Crystals of space group R-3m that contain sulfur: mean nearest-neighbour distance and minimum optical phonon frequency

For 11 crystals of space group R-3m that contain sulfur we calculated the mean nearest-neighbour distance and minimum optical phonon frequency with PBEsol, using the unnamed plane-wave code, and collected the results in the table below.

```
crystal	mean nearest-neighbour distance (Å)	min. optical phonon at Γ (cm⁻¹)
Ge4TeS3	2.717	-106
Ti2Ni3S2	2.286	-100
Ge2SeS	2.715	-85
GeSnS2	2.737	-63
Pb8Te4SeS3	3.043	29
PbSnS2	2.894	48
CsLaS2	3.041	55
RbLaS2	3.001	68
NaBiS2	2.841	92
AlCuS2	2.190	93
LiScS2	2.572	193
```

Pb8Te4SeS3 has the largest mean nearest-neighbour distance in the table, at 3.043 Å. The smallest mean nearest-neighbour distance belongs to AlCuS2, at 2.190 Å. Within this set, there is no clear link between minimum optical phonon frequency and mean nearest-neighbour distance. Imaginary phonon frequencies are written as negative numbers in this table. Their presence means that the structure, in this form, is not stable.